**Calculated density of states near the Fermi level and work function for films with (100) faces**

Listed here are 19 films with (100) faces together with their density of states near the Fermi level and work function. The values come from optB86b-vdW calculations run in VASP 6.6.1. Structural relaxation was done beforehand, with PBEsol.

| crystal | crystal structure | film | DOS within 0.2 eV of the Fermi level (states/eV per atom) | work function (eV) |
|---|---|---|---|---|
| TiTa(100) | Cmmm | 9.7 Å | 1.56 | 3.7 |
| Co4Pd3(100) | C2/m | 15.6 Å | 1.04 | 4.9 |
| TiVNiGe(100) | Pmn2_1 | 8.4 Å | 1.04 | 4.6 |
| ZrCo2Si2(100) | I4/mmm | 7.4 Å | 1.01 | 4.7 |
| Zr4CN(100) | Cmmm | 7.6 Å | 0.77 | 3.6 |
| In2WMoAs2(100) | C2/m | 9.3 Å | 0.75 | 4.2 |
| IrO2(100) | – | 9 Å, O at the surface | 0.73 | 6.5 |
| W3Si4Ge2(100) | Fmm2 | 6.9 Å | 0.71 | 4.5 |
| La2Al6CoCu(100) | – | 8 Å, Co at the surface | 0.70 | 4.0 |
| Ir2SeO3(100) | – | 9 Å, Se at the surface | 0.62 | 5.1 |
| TiSi(100) | Pnma | 9.7 Å | 0.57 | 3.2 |
| MnAlGe(100) | P4/nmm | 9.6 Å | 0.57 | 4.7 |
| LaCoSi(100) | P4/nmm | 10.0 Å | 0.57 | 3.1 |
| WSiGe(100) | I4mm | 11.4 Å | 0.53 | 5.0 |
| Sn(100) | I4_1/amd | 11.7 Å | 0.52 | 4.1 |
| MoGe2(100) | Pnma | 12.6 Å | 0.49 | 4.9 |
| InNi2Pd2SnSb2(100) | – | 7 Å, Sn at the surface | 0.48 | 4.6 |
| Nb2SbAsP2(100) | – | 8 Å, Sb at the surface | 0.47 | 4.0 |
| TaGa3(100) | – | 10 Å, Ga at the surface | 0.43 | 4.6 |

The density of states near the Fermi level is highest for TiTa(100) and lowest for TaGa3(100), with values of 1.56 states/eV per atom and 0.43 states/eV per atom. The density of states near the Fermi level does not follow the work function in any clear way across this set. Taking only the 3 crystals that contain titanium, the density of states near the Fermi level averages 1.06 states/eV per atom. The remaining crystals average 0.65 states/eV per atom.